Listed here are 10 crystals of space group Amm2 with their formation energy, density and band gap. The values were calculated with AM05, using SIESTA 5.4.2. The mean atomic mass requires no calculation beyond the formula itself.

| crystal | formation energy (eV/atom) | mean atomic mass (u) | density (g/cm³) | band gap (eV) |
|---|---|---|---|---|
| BaSrTi2O6 | -3.2924 | 41.7 | 5.602 | 1.79 |
| KLaZr2O6 | -3.2567 | 45.6 | 5.366 | 3.05 |
| BaTi2PbO6 | -2.8408 | 53.6 | 7.051 | 2.24 |
| Ga4AsP3 | -0.3810 | 55.8 | 4.382 | 1.31 |
| NbSn2BiO6 | -1.6321 | 63.5 | 6.198 | 2.15 |
| TiInBi2O6 | -1.6641 | 67.7 | 7.710 | 0.00 |
| TaNbN2 | -1.4112 | 75.5 | 11.959 | 0.00 |
| In4AsP3 | -0.2156 | 78.4 | 4.882 | 0.35 |
| Ni2Pt4Si3 | -0.6363 | 109.1 | 13.562 | 0.00 |
| ZrHf3N2 | -1.4604 | 109.1 | 11.875 | 0.00 |

Crystals with a larger band gap tend to have a lower mean atomic mass, although the relation is not strict. Compared with BaSrTi2O6, BaTi2PbO6 has the larger band gap (2.24 eV against 1.79 eV) and yet the higher mean atomic mass (53.6 u against 41.7 u). Splitting the table gives a mean band gap of 1.85 eV for the 5 crystals that contain oxygen and of 0.33 eV for all others.